# Films that contain manganese with their calculated mean nearest-neighbour distance, maximum atomic spin moment, density of states near the Fermi level and surface energy

The mean nearest-neighbour distance, maximum atomic spin moment, density of states near the Fermi level and surface energy of 7 films that contain manganese are collected here. Each value is the result of a calculation with r2SCAN in the unnamed code.

| crystal | crystal structure | film | mean nearest-neighbour distance (Å) | max. spin moment of an atom (μB) | DOS within 0.2 eV of the Fermi level (states/eV per atom) | surface energy (J/m²) |
|---|---|---|---|---|---|---|
| Mn2ZnO6(10-10) | P-31m | 12.4 Å | 1.770 | 2.43 | 0.25 | 0.34 |
| Sr3MnN3(0001) | P6_3/m | 5.2 Å | 2.077 | 0.55 | 0.47 | 0.69 |
| MnRhSb(110) | half-Heusler | 8.5 Å | 2.570 | 4.26 | 0.57 | 1.22 |
| MnAl2Ni(110) | P4/mmm | 9.9 Å | 2.474 | 3.78 | 0.50 | 1.76 |
| MnPt3(111) | Cu3Au type | 6.8 Å | 2.738 | 4.29 | 0.82 | 1.80 |
| MnAlCo2(110) | Heusler | 9.9 Å | 2.434 | 3.50 | 0.54 | 2.36 |
| MnNi3(311) | Cu3Au type | 6.3 Å | 2.417 | 4.08 | 0.71 | 2.54 |

The maximum atomic spin moment is largest for MnPt3(111), at 4.29 μB, and smallest for Sr3MnN3(0001), at 0.55 μB. As a rule here, the maximum atomic spin moment is larger in crystals whose density of states near the Fermi level is higher. Not every crystal fits. Sr3MnN3(0001) has the higher density of states near the Fermi level (0.47 states/eV per atom, against 0.25 states/eV per atom for Mn2ZnO6(10-10)) but the smaller maximum atomic spin moment (0.55 μB, against 2.43 μB).